Selected crystals of two elements: calculated shear modulus and bulk modulus

The 8 crystals of two elements below are listed with their shear modulus and bulk modulus, computed by WC in SIESTA. Unlike the other columns, the mean atomic mass requires no calculation beyond the formula.

| crystal | structure | shear modulus (GPa) | bulk modulus (GPa) | mean atomic mass (u) |
|---|---|---|---|---|
| WMo | CsCl type | 144 | 308 | 139.90 |
| Pd3Pt | Cu3Au type | 59 | 227 | 128.59 |
| Si5Sn3 | P-43m | 41 | 67 | 62.07 |
| MnAu | CsCl type | 40 | 132 | 125.95 |
| NbH2 | fluorite | 85 | 194 | 31.64 |
| GaSb | wurtzite | 29 | 50 | 95.74 |
| AgI | zinc blende | 4 | 37 | 117.39 |
| TiAg | CsCl type | 34 | 132 | 77.87 |

A higher shear modulus mostly goes with a higher bulk modulus in these crystals. The trend does not hold for Si5Sn3 relative to TiAg: shear modulus 41 GPa against 34 GPa, bulk modulus 67 GPa against 132 GPa. The crystal with the higher shear modulus thus has the lower bulk modulus. No crystal in the table exceeds WMo in shear modulus (144 GPa), and none falls below AgI (4 GPa).